Table of mean nearest-neighbour distance, density and band gap, crystals that contain barium

For 13 crystals that contain barium, the mean nearest-neighbour distance, density and band gap were calculated with MS2 using GPAW. The results are collected in the following table.

```
crystal                    mean nearest-neighbour distance (Å)  density (g/cm³)  band gap (eV)
BaHg (CsCl type)                                        3.5941              7.9           0.00
BaAuAs (P-6m2)                                          2.9032              8.3           0.00
BaCuAs (P-6m2)                                          2.7831              6.2           0.00
BaZrO3 (cubic perovskite)                               2.2731              6.2           3.50
BaSrHf2O6 (Fm-3m)                                       2.2461              7.9           3.91
BaHfN2 (P4/nmm)                                         2.2289              8.0           1.37
BaTiO3 (cubic perovskite)                               2.1658              6.0           2.12
BaLiF3 (cubic perovskite)                               2.1580              5.3           7.00
BaSrTi2O6 (Fm-3m)                                       2.1438              5.6           2.18
Ba2NiWO6 (Fm-3m)                                        2.1327              7.8           2.42
BaFe2PbO6 (P4/mmm)                                      2.0970              7.8           0.00
BaTiO3 (Amm2)                                           2.0924              6.0           2.38
BaB6 (Pm-3m)                                            1.9419              4.4           0.00
```

Ba2NiWO6 and BaTiO3 (Amm2) have nearly the same band gap (2.42 eV and 2.38 eV) but clearly different values of the density (7.8 g/cm³ and 6.0 g/cm³). For these crystals, knowing the band gap gives little indication of the density.